For 15 crystals that contain lead, we calculated volume per atom and density with PBEsol in SIESTA. The results are in the table. The column with mean atomic mass needs no calculation. The formula fixes it.

| crystal | structure | volume per atom (Å³) | density (g/cm³) | mean atomic mass (u) |
|---|---|---|---|---|
| SrAl2PbO6 | R32 | 10.75 | 6.9 | 44 |
| SrZr2PbO6 | Pmm2 | 14.28 | 6.7 | 57 |
| SrSn2PbO6 | P4/mmm | 13.76 | 7.6 | 63 |
| Zr2Pb2N3F3 | Pmmm | 14.94 | 7.7 | 70 |
| ZrSnPb2S6 | Cm | 26.79 | 5.1 | 82 |
| SiGe6Pb | Amm2 | 25.15 | 5.5 | 84 |
| Li2LaPb | Heusler | 22.04 | 6.8 | 90 |
| Y3PbC | Pm-3m | 23.07 | 7.0 | 97 |
| Cs4CaPb3Br12 | Im-3m | 39.56 | 4.5 | 108 |
| SnPb4TeS4 | Cm | 27.18 | 7.4 | 120 |
| SnPb4Se3S2 | R-3m | 27.46 | 7.6 | 125 |
| SnPb4Te2S3 | C2/m | 28.62 | 7.5 | 130 |
| CdPb3Te2S2 | R-3m | 28.24 | 7.7 | 132 |
| Pb7Se5S2 | R-3m | 28.18 | 8.0 | 136 |
| CaPb3 | Cu3Au type | 29.30 | 9.4 | 165 |

The largest volume per atom is found for Cs4CaPb3Br12 (39.56 Å³), the smallest volume per atom for SrAl2PbO6 (10.75 Å³). A higher mean atomic mass tends to go with a larger volume per atom. The trend fails for Pb7Se5S2 and Cs4CaPb3Br12. Pb7Se5S2 has the higher mean atomic mass of the two, 136 u against 108 u. Still, its volume per atom is smaller, at 28.18 Å³ against 39.56 Å³. Li2LaPb and ZrSnPb2S6 are also an exception. Li2LaPb has the higher mean atomic mass (90 u against 82 u), but its volume per atom is smaller: 22.04 Å³ against 26.79 Å³.